Work function and density of states near the Fermi level of films that contain titanium

This table gives work function and density of states near the Fermi level for 13 films that contain titanium. The values are not measured. They were calculated with LDA, using CP2K 2026.2. Before these calculations, the structures had been relaxed with PBEsol, which is a different method.

```json
[
  {"crystal": "TiAs2(010)", "crystal structure": "Pnnm", "film": "16.4 Å", "work function (eV)": 4.85, "DOS within 0.2 eV of the Fermi level (states/eV per atom)": 0.5},
  {"crystal": "TiNiSi(100)", "crystal structure": "Pnma", "film": "6.1 Å", "work function (eV)": 4.69, "DOS within 0.2 eV of the Fermi level (states/eV per atom)": 0.8},
  {"crystal": "Ti2VSi3(010)", "crystal structure": "Amm2", "film": "7.5 Å", "work function (eV)": 4.64, "DOS within 0.2 eV of the Fermi level (states/eV per atom)": 0.7},
  {"crystal": "TiAl2(100)", "crystal structure": "Cmmm", "film": "5.9 Å", "work function (eV)": 4.29, "DOS within 0.2 eV of the Fermi level (states/eV per atom)": 0.7},
  {"crystal": "TiSi2(001)", "crystal structure": "Fddd", "film": "4.3 Å", "work function (eV)": 4.22, "DOS within 0.2 eV of the Fermi level (states/eV per atom)": 0.8},
  {"crystal": "TiSiGe(110)", "crystal structure": "F222", "film": "8.4 Å", "work function (eV)": 4.12, "DOS within 0.2 eV of the Fermi level (states/eV per atom)": 0.6},
  {"crystal": "Ti2VCN2(010)", "crystal structure": "Immm", "film": "6.2 Å", "work function (eV)": 3.83, "DOS within 0.2 eV of the Fermi level (states/eV per atom)": 0.4},
  {"crystal": "TiVN2(110)", "crystal structure": "P4/mmm", "film": "8.3 Å", "work function (eV)": 3.74, "DOS within 0.2 eV of the Fermi level (states/eV per atom)": 0.7},
  {"crystal": "ZrTiS2(110)", "crystal structure": "P4mm", "film": "4.9 Å", "work function (eV)": 3.73, "DOS within 0.2 eV of the Fermi level (states/eV per atom)": 0.7},
  {"crystal": "LaTiGe2(001)", "crystal structure": "Cmcm", "film": "6.2 Å", "work function (eV)": 3.57, "DOS within 0.2 eV of the Fermi level (states/eV per atom)": 1.2},
  {"crystal": "Ti4CO(110)", "crystal structure": "–", "film": "7 Å, Ti at the surface", "work function (eV)": 3.09, "DOS within 0.2 eV of the Fermi level (states/eV per atom)": 1.3},
  {"crystal": "ZrTi2N3(110)", "crystal structure": "I4/mmm", "film": "8.7 Å", "work function (eV)": 2.90, "DOS within 0.2 eV of the Fermi level (states/eV per atom)": 0.5},
  {"crystal": "ZrTiN2(110)", "crystal structure": "P4/mmm", "film": "4.4 Å", "work function (eV)": 2.84, "DOS within 0.2 eV of the Fermi level (states/eV per atom)": 0.5}
]
```

There is no clear trend linking the density of states near the Fermi level to the work function in this set of crystals. Of all crystals in the table, TiAs2(010) has the largest work function and ZrTiN2(110) the smallest.